The table lists 17 crystals of space group P-6m2. For each one it gives the elastic constant C13, Poisson's ratio, maximum zone-centre phonon frequency without LO shift and elastic constant C11. All values were calculated with PET-MAD-S 1.6 in UPET.

| crystal | C13 (GPa) | Poisson's ratio | max. phonon at Γ, no LO shift (cm⁻¹) | C11 (GPa) |
|---|---|---|---|---|
| TiNb2MoN4 | 121.87 | 0.196 | 605.58 | 489.47 |
| TaW2CN2 | 169.44 | 0.255 | 533.93 | 487.63 |
| RhRu3 | 149.64 | 0.278 | 239.73 | 460.87 |
| VRuGe | 54.03 | 0.390 | 279.97 | 341.85 |
| HfGaN2F | 69.78 | 0.400 | 859.02 | 247.31 |
| Ti4InSbC2 | 62.91 | 0.226 | 593.65 | 236.52 |
| V2SeS | 95.72 | 0.218 | 348.06 | 210.12 |
| ScCu2IN2 | 69.87 | 0.358 | 402.10 | 172.32 |
| Al6CuIr | 63.70 | 0.435 | 410.85 | 151.44 |
| SrCdSi | 19.94 | 0.221 | 265.77 | 118.45 |
| K2Be2SbAs | 8.28 | 0.198 | 563.33 | 105.87 |
| MgCuSe2 | 29.31 | 0.388 | 306.53 | 80.54 |
| Ba2Ag2CS | 31.08 | 0.347 | 232.78 | 80.43 |
| GaAg2Sn | 56.49 | 0.446 | 167.22 | 79.38 |
| BaAs | 14.19 | 0.279 | 190.58 | 69.60 |
| KTiPBr2 | 17.27 | 0.359 | 342.75 | 60.23 |
| Cs3HBr2 | 7.46 | 0.328 | 524.33 | 13.68 |

Crystals with a higher elastic constant C13 tend to have a higher elastic constant C11 as well. Compare ScCu2IN2 (elastic constant C13 69.87 GPa, elastic constant C11 172.32 GPa) with VRuGe (elastic constant C13 54.03 GPa, elastic constant C11 341.85 GPa). ScCu2IN2 has the higher elastic constant C13, yet the lower elastic constant C11. The elastic constant C13 is highest for TaW2CN2 (169.44 GPa) and lowest for Cs3HBr2 (7.46 GPa).